Computed minimum direct gap and surface energy for a set of films with (001) faces

For 11 films with (001) faces, the minimum direct gap and surface energy were determined by calculation. The method was PBEsol and the code was VASP.

| crystal | crystal structure | film | minimum direct gap (eV) | surface energy (J/m²) |
|---|---|---|---|---|
| Al2Si2O7(001) | C2/c | 4.4 Å | 3.81 | 1.526 |
| AgAsO2(001) | C2 | 12.6 Å | 2.32 | 0.325 |
| TiO2(001) | Pnma | 13.5 Å | 2.76 | 0.783 |
| MgTi2O5(001) | Cmcm | 15.0 Å | 2.61 | 1.292 |
| Li4HN(001) | I4_1/a | 7.4 Å | 1.21 | 0.872 |
| NbInO4(001) | P2/c | 7.7 Å | 2.64 | 1.323 |
| Sb2O3(001) | Pccn | 5.4 Å | 0.56 | 0.691 |
| Cu2S(001) | P4_32_12 | 13.0 Å | 1.04 | 0.610 |
| LuVO4(001) | I4_1/a | 11.0 Å | 2.52 | 0.768 |
| TiGeO4(001) | P2_1/c | 4.9 Å | 2.54 | 1.049 |
| ZrSeO(001) | P2_13 | 8.7 Å | 1.76 | 1.233 |

On the whole, the data show a positive tendency, with a larger minimum direct gap mostly found alongside a higher surface energy. Comparing ZrSeO(001) with TiO2(001) illustrates a departure from the trend. With a surface energy of 1.233 J/m² against 0.783 J/m², ZrSeO(001) might be expected to follow the pattern, yet its minimum direct gap of 1.76 eV is smaller than the 2.76 eV found for TiO2(001). The largest minimum direct gap in the table belongs to Al2Si2O7(001) (3.81 eV), and the smallest to Sb2O3(001) (0.56 eV).